For this exercise we computed the work function and density of states near the Fermi level of 11 films that contain copper with AM05, using SIESTA, and collected the results in the following table. The crystal structures used here had been relaxed beforehand with PBEsol.

```
crystal             crystal structure                    film  work function (eV)  DOS within 0.2 eV of the Fermi level (states/eV per atom)
ZrCuSi2(100)                   P4/nmm                   7.3 Å               4.098                                                        0.6
AlCu(10-10)                      R-3m                   5.6 Å               4.219                                                        0.3
CoCu(100)                        C2/m                  12.1 Å               4.766                                                        0.9
MnCo2Ni2CuPt2(110)                  –  8 Å, Cu at the surface               4.896                                                        1.2
TiCuRuW(110)                     P4mm                   4.4 Å               3.758                                                        0.9
SrCu2O3(100)                     Pmmn                   5.9 Å               3.839                                                        0.6
CoCuSi2(010)                   Pmc2_1                  11.3 Å               3.876                                                        0.5
NiCu(10-10)                      R-3m                   4.3 Å               4.711                                                        1.2
LaCu2(10-11)                   P6/mmm                   7.9 Å               2.834                                                        0.8
Al2Cu(110)                       Pmmm                   8.7 Å               4.113                                                        0.4
Al2CuPt(001)                     P2_1                  14.5 Å               4.375                                                        0.3
```

If you compare the work function with the density of states near the Fermi level, you will not find a consistent pattern in this table. The 3 crystals that contain aluminium have a mean density of states near the Fermi level of 0.3 states/eV per atom, while the others average 0.8 states/eV per atom.